This entry records maximum zone-centre phonon frequency without LO shift, transverse speed of sound, Young's modulus and bulk modulus for 8 crystals of four elements. None of the values are measured: each comes from a PET-OMat-S+D3(BJ) calculation in UPET.

| crystal | structure | max. phonon at Γ, no LO shift (cm⁻¹) | transverse speed of sound (km/s) | Young's modulus (GPa) | bulk modulus (GPa) |
|---|---|---|---|---|---|
| ZnCdHgTe3 | P3m1 | 184 | 1.478 | 38.0 | 41.20 |
| Zn2Hg3Te4Se | Cm | 186 | 1.502 | 42.8 | 43.83 |
| Mg6Te2Se3S | P3m1 | 381 | 1.891 | 33.3 | 45.70 |
| Zn4TeSe2S | P-42m | 275 | 2.272 | 70.1 | 60.70 |
| MgZn3Be2Se6 | P31m | 500 | 2.515 | 77.4 | 65.18 |
| YScInN3 | Imm2 | 538 | 4.052 | 258.1 | 172.56 |
| Sc2AlIn2N5 | R3m | 661 | 4.459 | 304.2 | 195.65 |
| Y2ScAlN4 | C2/m | 622 | 4.632 | 280.4 | 183.92 |

Bulk modulus runs from 41.20 GPa for ZnCdHgTe3 up to 195.65 GPa for Sc2AlIn2N5. Maximum zone-centre phonon frequency without LO shift and bulk modulus broadly go together here: a higher maximum zone-centre phonon frequency without LO shift usually comes with a higher bulk modulus. Mg6Te2Se3S goes against this: its maximum zone-centre phonon frequency without LO shift is higher than that of Zn4TeSe2S (381 cm⁻¹ against 275 cm⁻¹), yet its bulk modulus is lower (45.70 GPa against 60.70 GPa). Splitting the table, the 3 crystals that contain scandium average 184.04 GPa in bulk modulus, and the rest average 51.32 GPa.